Computed band gap, mean nearest-neighbour distance, electron affinity and surface energy of films that contain rubidium

For 7 films that contain rubidium, we calculated band gap, mean nearest-neighbour distance, electron affinity and surface energy with PBEsol as implemented in GPAW, and the results are collected below.

```
crystal        crystal structure    film  band gap (eV)  mean nearest-neighbour distance (Å)  electron affinity (eV)  surface energy (J/m²)
RbTlO(100)                P4/nmm  12.7 Å          0.512                                 2.29                     3.0                    0.1
Rb2PdCl6(111)              Fm-3m  11.4 Å          1.360                                 2.56                     5.3                    0.1
Rb2TiCl6(111)              Fm-3m  11.4 Å          2.208                                 2.58                     4.5                    0.1
RbF(001)               rock salt   8.4 Å          4.983                                 2.78                     0.8                    0.2
Rb2S(010)                   Pnma  10.1 Å          1.635                                 3.16                     1.3                    0.2
RbBr(110)              rock salt   9.7 Å          3.830                                 3.33                     1.7                    0.2
RbI(110)               CsCl type   9.2 Å          3.126                                 3.73                     1.8                    0.1
```

Of all entries, RbF(001) has the largest band gap, at 4.983 eV, and RbTlO(100) the smallest, at 0.512 eV. If you compare crystals two at a time, the one with the larger band gap mostly also has the larger mean nearest-neighbour distance. The tendency does not hold for RbF(001) and RbI(110). The band gap is 4.983 eV for RbF(001) and 3.126 eV for RbI(110), while the mean nearest-neighbour distance is 2.78 Å and 3.73 Å respectively, so the mean nearest-neighbour distance of RbF(001) is smaller.